For a first look at crystals that contain strontium, the table shows the density and volume per atom of 9 of them, as calculated with SevenNet-l3i5 in SevenNet 0.13.0.

```json
[
  {"crystal": "SrTiGa2O6", "structure": "R32", "density (g/cm³)": 5.43, "volume per atom (Å³)": 11.34},
  {"crystal": "SrLi2TaNbO7", "structure": "Cmcm", "density (g/cm³)": 5.47, "volume per atom (Å³)": 12.33},
  {"crystal": "Sr4Ta2AlGaO12", "structure": "P4/m", "density (g/cm³)": 6.64, "volume per atom (Å³)": 12.51},
  {"crystal": "Sr2ZrTiO6", "structure": "Pmm2", "density (g/cm³)": 5.02, "volume per atom (Å³)": 13.58},
  {"crystal": "SrCaHf2O6", "structure": "P4/mmm", "density (g/cm³)": 6.88, "volume per atom (Å³)": 14.01},
  {"crystal": "BaSrHfSnO6", "structure": "P4_2/m", "density (g/cm³)": 7.16, "volume per atom (Å³)": 14.34},
  {"crystal": "Ba2SrSn3O9", "structure": "Cmmm", "density (g/cm³)": 6.62, "volume per atom (Å³)": 14.42},
  {"crystal": "SrZnAsF", "structure": "P4/nmm", "density (g/cm³)": 5.20, "volume per atom (Å³)": 19.72},
  {"crystal": "SrMg2As2", "structure": "P-3m1", "density (g/cm³)": 3.71, "volume per atom (Å³)": 25.60}
]
```

The volume per atom does not follow the density in any clear way for these crystals. A useful rule: density equals mean atomic mass over volume per atom. If the mass is in u and the volume in Å³, a factor of 1.6605 turns the result into g/cm³. The density runs from 3.71 g/cm³ for SrMg2As2 up to 7.16 g/cm³ for BaSrHfSnO6.